# Computed volume per atom, band gap and density for crystals of three elements

For 10 crystals of three elements, the volume per atom, band gap and density given below were calculated with PBEsol+D3 in SIESTA.

```
crystal           volume per atom (Å³)  band gap (eV)  density (g/cm³)
Cd2SeS (P4/mmm)                   20.9          0.000            6.682
AlAgS2 (R-3m)                     19.0          1.526            4.350
BaSrO4 (I422)                     14.7          2.321            5.446
Zn4S3O (P-43m)                    17.0          1.246            4.558
AlAgO2 (R-3m)                     10.9          1.488            6.368
Ga2InN3 (P6_3mc)                  12.7          0.581            6.450
Zn3Te2S (I-4m2)                   24.0          1.317            5.573
AlIn2N3 (P-3m1)                   11.2          1.195            7.406
Rb2SnCl6 (Fm-3m)                  28.4          2.050            3.268
In2SeS (Pmn2_1)                   24.0          0.370            5.892
```

At the top of the band gap scale stands BaSrO4 with 2.321 eV, at the bottom Cd2SeS with 0.000 eV. Ordered by density, the crystals fall roughly into the reverse order of band gap. The trend does not hold for BaSrO4 relative to AlAgS2. The density is higher for BaSrO4 (5.446 g/cm³) than for AlAgS2 (4.350 g/cm³), while the band gap is larger for BaSrO4 (2.321 eV) than for AlAgS2 (1.526 eV). Comparing AlAgO2 with Zn4S3O gives a further deviation, since AlAgO2 combines the higher density (6.368 g/cm³, against 4.558 g/cm³ for Zn4S3O) with the larger band gap (1.488 eV, against 1.246 eV). A mean band gap of 0.715 eV is found for the 3 crystals that contain indium, compared with 1.421 eV for all others.

With PBEsol+D3, calculated band gaps are usually smaller than the measured values.